The table lists formation energy and mean nearest-neighbour distance for 15 crystals of space group C2/m, calculated with SevenNet-0 in SevenNet. The mean atomic mass follows directly from each formula and is not an output of the calculations.

```
crystal     mean atomic mass (u)  formation energy (eV/atom)  mean nearest-neighbour distance (Å)
HfO2                          70                      −3.552                                2.001
La4SiO8                       55                      −3.118                                2.137
MgSiO3                        20                      −2.802                                1.711
LuInO3                        68                      −2.589                                2.133
Ca2ScRuO6                     32                      −2.494                                2.058
Li2NbBiO6                     41                      −1.831                                2.064
Sc6GaInN8                     35                      −1.458                                2.218
Li2IrO3                       42                      −1.112                                1.881
VP2                           38                      −0.636                                2.366
Li3Al2Bi2                     70                      −0.218                                2.787
Sb4Te3Se3                    111                      −0.209                                2.903
HfZn3Al2Ga                    71                      −0.147                                2.807
Zr4CuAg                       89                      −0.093                                2.921
FeNi3                         58                      −0.037                                2.478
CoRh                          81                       0.024                                2.496
```

On the whole, the mean nearest-neighbour distance is larger for crystals whose formation energy is higher. An exception: Li2IrO3 has a higher formation energy than La4SiO8 (−1.112 eV/atom against −3.118 eV/atom), yet its mean nearest-neighbour distance is smaller (1.881 Å against 2.137 Å).